## Films with (100) faces, electron affinity, ionisation energy and band gap from calculation

This table gives electron affinity, ionisation energy and band gap for 10 films with (100) faces, all values calculated with PBEsol in GPAW. All structures are those obtained by prior relaxation with PBE.

| crystal | crystal structure | film | electron affinity (eV) | ionisation energy (eV) | band gap (eV) |
|---|---|---|---|---|---|
| TiO2(100) | P4_2/mnm | 13.9 Å | 5.42 | 7.61 | 2.184 |
| GaInN2(100) | Pmn2_1 | 8.5 Å | 4.79 | 5.52 | 0.724 |
| AgInTe2(100) | P-42_1m | 14.7 Å | 4.31 | 5.10 | 0.787 |
| AlGa2SbP2(100) | I-4m2 | 8.1 Å | 4.17 | 4.78 | 0.617 |
| AlGaO3(100) | C2/m | 5.9 Å | 3.97 | 6.90 | 2.938 |
| ZrTiO4(100) | I-4m2 | 3.9 Å | 3.82 | 7.25 | 3.428 |
| GaIn4As5(100) | Imm2 | 4.3 Å | 3.55 | 5.10 | 1.543 |
| ZrHfO4(100) | I-4m2 | 4.0 Å | 2.97 | 7.39 | 4.417 |
| Al2O3(100) | C2/m | 5.8 Å | 2.87 | 7.03 | 4.164 |
| ZrO2(100) | P4_2/nmc | 21.7 Å | 2.43 | 5.96 | 3.527 |

- ZrHfO4(100) has the largest band gap in the table, at 4.417 eV, and AlGa2SbP2(100) the smallest, at 0.617 eV.
- Crystals with a larger electron affinity generally have a smaller band gap.
- Although the electron affinity of TiO2(100) is larger than that of AlGa2SbP2(100) (5.42 eV against 4.17 eV), its band gap is larger (2.184 eV against 0.617 eV).
- The 6 crystals that contain oxygen have a mean band gap of 3.443 eV, the others one of 0.918 eV.